All values of maximum shift of a host atom and outward shift of the neighbours in this table come from PBE calculations performed with VASP on 12 point defects in crystals that contain arsenic.

| crystal | crystal structure | defect | max. shift of a host atom (Å) | mean outward shift of neighbours (Å) |
|---|---|---|---|---|
| Ba2As2Se5 | P2_1 | As vacancy (site 1 of 4), cell of 35 atoms | 1.1 | 0.31 |
| AlIn2As3 | I-4m2 | As vacancy (next to 2 Al and 2 In), cell of 29 atoms | 0.6 | -0.06 |
| Ga3In2As5 | R3m | As vacancy (site 2 of 5), cell of 29 atoms | 0.5 | -0.26 |
| In2AsP | R3m | As vacancy, +3% biaxial strain in the (0001) plane, cell of 27 atoms | 0.3 | -0.14 |
| AsPTe3 | – | Te-on-P antisite, sheet, cell of 30 atoms | 0.3 | 0.23 |
| In4AsP3 | R3m | In-on-P antisite (site 1 of 3), cell of 32 atoms | 0.2 | 0.18 |
| Al3In3SbAs5 | Cm | Sb-on-In antisite (site 2 of 3), cell of 36 atoms | 0.2 | 0.09 |
| Ga5As3P2 | R3m | As-on-Ga antisite (site 3 of 5), cell of 30 atoms | 0.2 | 0.13 |
| Al2Ga3AsP4 | Imm2 | Al-on-P antisite (next to 3 Al and 1 Ga), cell of 30 atoms | 0.2 | 0.13 |
| CaMg2As2 | P-3m1 | Ca-on-Mg antisite, cell of 30 atoms | 0.1 | 0.11 |
| AlGa2SbAs2 | P3m1 | Al-on-As antisite (next to 4 Ga), cell of 24 atoms | 0.1 | 0.00 |
| SrPtAs | P6_3/mmc | Sr vacancy, cell of 23 atoms | 0.0 | 0.00 |

- At the upper end of the range of outward shift of the neighbours lies the As vacancy in Ba2As2Se5 with 0.31 Å, and at the lower end the As vacancy in Ga3In2As5 with -0.26 Å.
- Within this set, the outward shift of the neighbours does not follow the maximum shift of a host atom in any obvious way.
- The 5 crystals that contain indium have a mean outward shift of the neighbours of -0.04 Å, compared with 0.13 Å for the rest.